**Calculated maximum atomic spin moments for crystals of three elements**

This table contains calculated values of the maximum atomic spin moments for 13 crystals of three elements. The calculations were made with LDA in PySCF. Structures relaxed beforehand with rev-vdW-DF2 were used. Values of the mean atomic mass derive from the formula rather than from the calculations.

| crystal | mean atomic mass (u) | max. spin moment of an atom (μB) |
|---|---|---|
| MnSnCl6 (R3) | 48.3 | 4.707 |
| MnCdCl4 (P2/m) | 51.5 | 4.776 |
| MoSn2S6 (C2/m) | 58.4 | 0.308 |
| MnFeSe2 (P-4m2) | 67.2 | 2.197 |
| FeNiSe2 (P-4m2) | 68.1 | 1.690 |
| ReMoS4 (P-6m2) | 68.4 | 0.000 |
| Zn2CrSe4 (P-42m) | 71.2 | 2.286 |
| ReWS4 (P-6m2) | 83.0 | 0.000 |
| VReSe4 (P-6m2) | 92.2 | 0.476 |
| ReMoSe4 (P-6m2) | 99.7 | 0.002 |
| ReWSe4 (P-6m2) | 114.3 | 0.002 |
| Re2Te3Se (P3m1) | 139.0 | 0.001 |
| ReWTe4 (P-6m2) | 146.7 | 0.001 |

The maximum atomic spin moment mostly decreases as the mean atomic mass increases. This does not hold for Zn2CrSe4 and MoSn2S6. The mean atomic mass of Zn2CrSe4 is higher, 71.2 u against 58.4 u, while its maximum atomic spin moment is larger, 2.286 μB against 0.308 μB. ReMoSe4 and ReMoS4 also run counter to the tendency, since for ReMoSe4 a higher mean atomic mass (99.7 u vs. 68.4 u for ReMoS4) is accompanied by a larger maximum atomic spin moment (0.002 μB vs. 0.000 μB for ReMoS4). The series ReWS4 0.000 μB, ReWSe4 0.002 μB, ReWTe4 0.001 μB follows one element down its group, yet the maximum atomic spin moment does not move in one direction. A similar mean atomic mass does not imply a similar maximum atomic spin moment: MnFeSe2 and ReMoS4 have 67.2 u and 68.4 u but 2.197 μB and 0.000 μB.